**Beryllium-doped crystals that contain arsenic: maximum gap near the Fermi level and change in volume per atom**

Here we compare 12 beryllium-doped crystals that contain arsenic by their maximum gap near the Fermi level and change in volume per atom. All values come from calculations with PBEsol in GPAW 26.7.0.

| crystal | crystal structure | defect | max. gap near the Fermi level (eV) | change in volume (%) |
|---|---|---|---|---|
| Ga5BAs6 | P3m1 | Be-doped, cell of 48 atoms | 0.22 | 0.488 |
| Ga2InAs3 | Pmm2 | Be-doped, cell of 24 atoms | 0.25 | -2.875 |
| Ga6SbAs5 | P31m | Be-doped, cell of 36 atoms | 0.29 | -1.744 |
| AlGa3Sb2As2 | P-4m2 | Be-doped, cell of 32 atoms | 0.41 | -1.991 |
| AlGaIn2As4 | I-4 | Be-doped, cell of 32 atoms | 0.47 | -1.851 |
| GaAs | wurtzite | Be-doped, cell of 36 atoms | 0.53 | -1.744 |
| AlGa2As3 | P3m1 | Be-doped, cell of 36 atoms | 0.77 | -1.634 |
| AlGa4As5 | I-4 | Be-doped, cell of 40 atoms | 0.80 | -1.527 |
| GaAlAs2 | P3m1 | Be-doped, cell of 36 atoms | 0.83 | -1.623 |
| Ga3As2P | P3m1 | Be-doped, cell of 24 atoms | 0.91 | -2.599 |
| Al5As4P | I-4m2 | Be-doped, cell of 50 atoms | 1.25 | -1.088 |
| AlAs | zinc blende | Be-doped, cell of 32 atoms | 1.30 | -1.736 |

We find no clear pattern between the maximum gap near the Fermi level and the change in volume per atom in these crystals. The 7 crystals that contain aluminium have a mean maximum gap near the Fermi level of 0.83 eV, the others a mean of 0.44 eV. The maximum gap near the Fermi level ranges from 0.22 eV for Be-doped Ga5BAs6 to 1.30 eV for Be-doped AlAs.